We take 6 crystals that contain caesium and compare their effective electron mass and minimum direct gap, calculated with r2SCAN using GPAW 26.7.0. The crystal structures were relaxed beforehand with PBEsol, a different method from the one used here. The formula alone gives the mean atomic mass. It does not depend on the calculations.

| crystal | structure | electron mass (mₑ) | mean atomic mass (u) | minimum direct gap (eV) |
|---|---|---|---|---|
| Cs2NaAlCl6 | Fm-3m | 0.5 | 52.8 | 4.936 |
| Cs2Ca2BrCl5 | Cmmm | 0.7 | 60.3 | 5.804 |
| Cs4SeS4 | P-43m | 2.4 | 82.1 | 1.729 |
| CsRbICl | P4mm | 0.4 | 95.2 | 4.780 |
| Cs2HgSe2 | Pbam | 0.5 | 124.9 | 2.330 |
| Cs2PdI6 | I4/mmm | 0.1 | 126.0 | 0.721 |

The minimum direct gap spans from Cs2PdI6, at 0.721 eV, to Cs2Ca2BrCl5, at 5.804 eV. A larger minimum direct gap usually comes with a lower mean atomic mass here, with some exceptions. Compare Cs2Ca2BrCl5 and Cs2NaAlCl6. The minimum direct gap of Cs2Ca2BrCl5 is larger (5.804 eV against 4.936 eV), but its mean atomic mass is higher (60.3 u against 52.8 u). The 3 crystals that contain chlorine have a mean minimum direct gap of 5.173 eV. For the others it is 1.593 eV.